The table lists the Young's modulus, maximum zone-centre phonon frequency without LO shift and elastic constant C13 of 10 crystals of space group R3c. All values were calculated with PBE in VASP.

| crystal | Young's modulus (GPa) | max. phonon at Γ, no LO shift (cm⁻¹) | C13 (GPa) |
|---|---|---|---|
| AlInO3 | 238 | 656.1 | 81.3 |
| LiTaO3 | 206 | 885.9 | 77.1 |
| HfZnO3 | 200 | 736.4 | 105.7 |
| MgTiO3 | 198 | 763.1 | 83.6 |
| ScInO3 | 179 | 611.6 | 106.1 |
| MgPbO3 | 164 | 537.4 | 67.3 |
| NiBiO3 | 144 | 471.8 | 75.6 |
| RuBiO3 | 141 | 523.6 | 98.8 |
| TaAgS3 | 49 | 441.5 | 46.8 |
| ZnSiSe3 | 25 | 330.3 | 31.1 |

Among these crystals, LiTaO3 has the highest maximum zone-centre phonon frequency without LO shift (885.9 cm⁻¹) and ZnSiSe3 the lowest maximum zone-centre phonon frequency without LO shift (330.3 cm⁻¹). The Young's modulus mostly follows the maximum zone-centre phonon frequency without LO shift. A higher maximum zone-centre phonon frequency without LO shift usually comes with a higher Young's modulus. Not every crystal fits. MgTiO3 has the higher maximum zone-centre phonon frequency without LO shift (763.1 cm⁻¹, against 656.1 cm⁻¹ for AlInO3) but the lower Young's modulus (198 GPa, against 238 GPa).